Calculated band gaps of crystals of space group C222

Listed below are 6 crystals of space group C222 with their band gaps, as obtained from MS2 calculations in GPAW 26.7.0. The calculations used structures previously relaxed with PBEsol. The mean atomic mass derives from the composition alone and was not part of the calculations.

| crystal | band gap (eV) | mean atomic mass (u) |
|---|---|---|
| Ti2GeO6 | 4.2 | 29.4 |
| W2MoSi6 | 0.0 | 70.2 |
| ZrSi2O6 | 5.4 | 27.0 |
| Zr2HfTiS8 | 0.2 | 55.4 |
| TiGe2O6 | 4.5 | 32.1 |
| Zr2HfNbS8 | 0.0 | 59.2 |

Crystals with a higher mean atomic mass tend to have a smaller band gap. An exception is TiGe2O6: its mean atomic mass is higher than that of Ti2GeO6 (32.1 u against 29.4 u), but its band gap is larger (4.5 eV against 4.2 eV). The 3 crystals that contain oxygen have a mean band gap of 4.7 eV, the remaining ones a mean of 0.1 eV.